The table below lists the density and mean nearest-neighbour distance of 12 crystals with the Heusler structure that contain ruthenium, as they were calculated with PET-OMAD-S in UPET. The column with the mean atomic mass did not come from the calculations but from the formulas.

```
crystal	mean atomic mass (u)	density (g/cm³)	mean nearest-neighbour distance (Å)
TaPtRu2	144.5	16.14	2.68
V2RuW	96.7	11.79	2.61
LuZrRu2	117.1	11.30	2.82
TiRu2Sn	92.2	10.19	2.69
TiNbRu2	85.7	9.59	2.68
NbAlRu2	80.5	9.32	2.65
TiVRu2	75.2	9.19	2.60
LiIn2Ru	84.4	8.44	2.78
TiAlRu2	69.2	8.44	2.61
Al2RhRu	64.5	8.19	2.57
LiGa2Ru	61.9	7.68	2.59
Al2CoRu	53.5	7.27	2.51
```

Of all the crystals listed, LuZrRu2 had the largest mean nearest-neighbour distance and Al2CoRu the smallest. In most cases, a crystal with a larger mean nearest-neighbour distance than another also had a higher mean atomic mass. This did not hold for LiIn2Ru and V2RuW. The mean nearest-neighbour distance of LiIn2Ru was larger (2.78 Å against 2.61 Å), while its mean atomic mass was lower (84.4 u against 96.7 u).